For each of 9 crystals that contain lead, the mean nearest-neighbour distance and maximum zone-centre phonon frequency without LO shift were calculated with MACE-MPA-0, using MACE, and are entered in the table.

| crystal | structure | mean nearest-neighbour distance (Å) | max. phonon at Γ, no LO shift (cm⁻¹) |
|---|---|---|---|
| ZnHgPbS3 | P3m1 | 2.513 | 292 |
| NbRuPb2O6 | P4/mmm | 2.156 | 619 |
| ZnPbSeS | Pmm2 | 2.546 | 222 |
| NbPbAsO6 | P312 | 1.972 | 690 |
| Pb4SeS3 | Pm-3m | 3.039 | 100 |
| Au4PbBi | F-43m | 3.041 | 151 |
| SiPb3 | R3m | 2.776 | 259 |
| BaSn2PbO6 | Pm | 2.192 | 682 |
| Ag2PbTe3 | Cc | 2.799 | 135 |

Au4PbBi has the largest mean nearest-neighbour distance, at 3.041 Å. NbPbAsO6 has the smallest, at 1.972 Å. On the whole, crystals with a larger mean nearest-neighbour distance have a lower maximum zone-centre phonon frequency without LO shift, though not without exception. Against the trend, Au4PbBi has a maximum zone-centre phonon frequency without LO shift of 151 cm⁻¹, higher than the 100 cm⁻¹ of Pb4SeS3, even though its mean nearest-neighbour distance of 3.041 Å is larger than the 3.039 Å of Pb4SeS3.